The table gives lattice parameter a, elastic constant C11 and longitudinal speed of sound for 6 crystals with the bcc structure, calculated with MACE-MPA-0 in MACE.

| crystal | a (Å) | C11 (GPa) | longitudinal speed of sound (km/s) |
|---|---|---|---|
| Fe | 2.88 | 292.32 | 6.57 |
| Ta | 3.32 | 240.55 | 3.89 |
| W | 3.17 | 586.67 | 5.46 |
| Cr | 2.87 | 461.63 | 7.23 |
| V | 2.98 | 270.54 | 5.76 |
| Mo | 3.15 | 515.80 | 6.67 |

A higher longitudinal speed of sound tends to go with a smaller lattice parameter a, with some exceptions. An exception is Mo. Its longitudinal speed of sound, 6.67 km/s, is higher than that of Fe, 6.57 km/s, but its lattice parameter a, 3.15 Å, is larger than the 2.88 Å of Fe.